### Maximum atomic spin moments for a set of crystals of three elements

For 18 crystals of three elements, the maximum atomic spin moments were calculated with PBEsol using VASP 6.6.1. The values are given below. The mean atomic mass in the table is not a result of the calculations but follows directly from the formula.

```
crystal              mean atomic mass (u)  max. spin moment of an atom (μB)
EuCo2As2 (I4/mmm)                    83.9                               6.5
CrCoO4 (Cmcm)                        29.2                               0.4
Cr3PO7 (R3m)                         27.2                               2.8
LiVO2 (P4/mmm)                       22.5                               1.1
MnGa4Ir3 (Im-3m)                    113.8                               1.3
Co2Ni3Pd (P3m1)                      66.7                               1.8
CdCo3O4 (Pm)                         44.2                               2.5
CoCuAg2 (P2/m)                       84.6                               1.6
Mn5CoSn6 (Immm)                      87.2                               2.3
BaMnO3 (P6_3cm)                      48.1                               2.7
Na2NiCl4 (I4_1/amd)                  35.2                               1.4
LuMnHg2 (P4/mmm)                    157.8                               3.8
VCrO4 (Cmcm)                         27.8                               2.7
Mg14VGa (Amm2)                       28.8                               2.4
Fe2SiO4 (spinel)                     29.1                               3.6
FePd3B4 (Pm)                         52.3                               1.1
Eu2SeS (P4/mmm)                     103.7                               6.6
Mn6NiPt (P4/mmm)                     72.9                               1.3
```

The smallest maximum atomic spin moment is obtained for CrCoO4 (0.4 μB) and the largest maximum atomic spin moment for Eu2SeS (6.6 μB). In this set of crystals, maximum atomic spin moment and mean atomic mass do not appear to be related in any clear way.